For 14 crystals of three elements, the table gives the densities of states near the Fermi level as calculated with r2SCAN. The calculations were run in GPAW. Before these calculations, the structures had been relaxed with a different method, rev-vdW-DF2. The mean atomic mass in the table is not a result of the calculations. It follows directly from the chemical formula.

```
crystal   structure  DOS within 0.2 eV of the Fermi level (states/eV per atom)  mean atomic mass (u)
HfWTe4         P3m1                                                      0.304                   145
MoSnTe4        P2/m                                                      0.595                   121
TaWSe4        P-6m2                                                      0.409                   113
NbBiCl         P3m1                                                      0.532                   112
Sb4PI          P4mm                                                      0.469                   107
Re2Se3S          Cm                                                      0.351                   107
ReSnSe4       P-6m2                                                      0.440                   103
ReSeS         P-3m1                                                      0.641                    99
MoSnSe4       P-6m2                                                      0.263                    88
Ru2I3Cl3       Amm2                                                      0.667                    86
TiMo2Se6      P-3m1                                                      0.389                    79
ZnGeS2         P4mm                                                      0.113                    51
MoPF          P-6m2                                                      0.783                    49
B2TeC          P3m1                                                      0.196                    40
```

Looking at the density of states near the Fermi level column, MoPF comes out on top with 0.783 states/eV per atom and ZnGeS2 at the bottom with 0.113 states/eV per atom. In this table, the mean atomic mass and the density of states near the Fermi level show no clear relation to each other.